### Computed minimum direct gap and surface energy of films with (0001) faces

Calculated with r2SCAN in VASP 6.6.1, the minimum direct gap and surface energy of 8 films with (0001) faces are collected in the table below.

```
crystal       crystal structure    film  minimum direct gap (eV)  surface energy (J/m²)
LaOF(0001)                 R-3m  20.1 Å                      4.5                    0.9
Ga2O3(0001)                R-3c   4.5 Å                      2.9                    1.3
MgTiO3(0001)                R-3  13.9 Å                      4.0                    1.2
LaCl3(0001)              P6_3/m   6.6 Å                      4.1                    0.4
In2O3(0001)                R-3c  12.1 Å                      1.8                    1.4
Sc2O3(0001)               P-3m1   5.6 Å                      4.5                    0.6
Te(0001)                 P3_121   6.0 Å                      1.0                    0.3
La2O3(0001)               P-3m1  18.1 Å                      4.4                    0.8
```

For this set of crystals, minimum direct gap and surface energy vary without any clear connection. Of all entries, In2O3(0001) has the highest surface energy, at 1.4 J/m², and Te(0001) the lowest, at 0.3 J/m².